Using PBEsol in Quantum ESPRESSO, we computed the maximum atomic spin moment and change in volume per atom of 12 point defects in crystals that contain lithium. The table summarizes what came out.

```json
[
  {"crystal": "NaLiMn2O4", "crystal structure": "Pmm2", "defect": "25% Ni", "max. spin moment of an atom (μB)": 3.08, "change in volume (%)": -3.570},
  {"crystal": "LiCl", "crystal structure": "Immm", "defect": "O-doped, +1.6% biaxial strain in the (110) plane, cell of 32 atoms", "max. spin moment of an atom (μB)": 0.72, "change in volume (%)": -2.019},
  {"crystal": "NaLiTa2O6", "crystal structure": "R3", "defect": "Ti-doped, cell of 40 atoms", "max. spin moment of an atom (μB)": 0.12, "change in volume (%)": -0.500},
  {"crystal": "Li2MnN2", "crystal structure": "P-3m1", "defect": "O-doped, cell of 45 atoms", "max. spin moment of an atom (μB)": 2.41, "change in volume (%)": -0.294},
  {"crystal": "LiF", "crystal structure": "I4/mmm", "defect": "12.5% O, −1.6% biaxial strain in the (001) plane", "max. spin moment of an atom (μB)": 0.73, "change in volume (%)": 0.710},
  {"crystal": "Li2Ti6O13", "crystal structure": "C2/m", "defect": "7.69% N", "max. spin moment of an atom (μB)": 0.52, "change in volume (%)": 0.827},
  {"crystal": "BaLiF3", "crystal structure": "cubic perovskite", "defect": "Co-doped, cell of 40 atoms", "max. spin moment of an atom (μB)": 1.86, "change in volume (%)": 1.445},
  {"crystal": "LiZn3SbO6", "crystal structure": "R-3c", "defect": "Pt-doped, cell of 44 atoms", "max. spin moment of an atom (μB)": 0.64, "change in volume (%)": 2.548},
  {"crystal": "Li3MnO2F2", "crystal structure": "Cmmm", "defect": "Pt-doped, cell of 32 atoms", "max. spin moment of an atom (μB)": 3.03, "change in volume (%)": 3.830},
  {"crystal": "Li2NbCo3O8", "crystal structure": "P6_3mc", "defect": "Sn-doped, cell of 28 atoms", "max. spin moment of an atom (μB)": 0.28, "change in volume (%)": 4.759},
  {"crystal": "LiCrO2", "crystal structure": "R-3m", "defect": "P-doped, cell of 28 atoms", "max. spin moment of an atom (μB)": 2.35, "change in volume (%)": 5.299},
  {"crystal": "Li2HfVO4", "crystal structure": "P4/mmm", "defect": "25% Ag", "max. spin moment of an atom (μB)": 1.62, "change in volume (%)": 5.674}
]
```

Comparing the maximum atomic spin moment column with the change in volume per atom column, we find no clear pattern between the two. Although the maximum atomic spin moment of NaLiMn2O4 with 25% Ni (3.08 μB) almost matches that of Pt-doped Li3MnO2F2 (3.03 μB), the change in volume per atom does not: -3.570 % against 3.830 %.